Calculated values: elastic constant C12 and transverse speed of sound of crystals that contain beryllium

Calculations with PBE, performed in the unnamed plane-wave code, provide the elastic constant C12 and transverse speed of sound of the 19 crystals that contain beryllium shown below.

| crystal | C12 (GPa) | transverse speed of sound (km/s) |
|---|---|---|
| MgBe3O4 (I-42m) | 128.6 | 5.81 |
| ZrBe5 (P6/mmm) | 81.9 | 5.61 |
| ZnBe3O4 (I-42m) | 136.8 | 5.17 |
| ZrHfBe10 (P6/mmm) | 83.3 | 4.93 |
| HfBe5 (P6/mmm) | 83.2 | 4.47 |
| CaBe3O4 (I-42m) | 118.4 | 4.31 |
| BaBe3O4 (P-62c) | 90.7 | 4.20 |
| Be3CdO4 (I-42m) | 128.2 | 4.10 |
| TiBeCo2 (Heusler) | 126.2 | 3.97 |
| BeSnP2 (I-42d) | 49.5 | 3.59 |
| Be3HgO4 (I-42m) | 132.6 | 3.39 |
| Be3PbO4 (P-62c) | 115.2 | 3.37 |
| ZnBe3Se3S (R3m) | 42.6 | 3.33 |
| ZnBe3Se4 (P-43m) | 49.2 | 3.12 |
| ZnBe3Te2S2 (R3m) | 39.2 | 3.10 |
| ZnBeTeSe (P3m1) | 35.9 | 2.54 |
| Be2CdHgS4 (P3m1) | 42.4 | 2.40 |
| Zn3Be2Te3Se2 (R3m) | 32.9 | 2.33 |
| ZnBe2Cd3Se5S (P3m1) | 37.5 | 2.05 |

As a rule, though with some exceptions, the elastic constant C12 is higher for crystals whose transverse speed of sound is higher. The tendency does not hold for ZrBe5 and Be3HgO4: ZrBe5 has the higher transverse speed of sound of the two, 5.61 km/s against 3.39 km/s, but its elastic constant C12, 81.9 GPa, is lower than that of Be3HgO4, 132.6 GPa.

From calculations alone, it cannot be told whether all of these crystals can be made, and a number of them exist only on paper.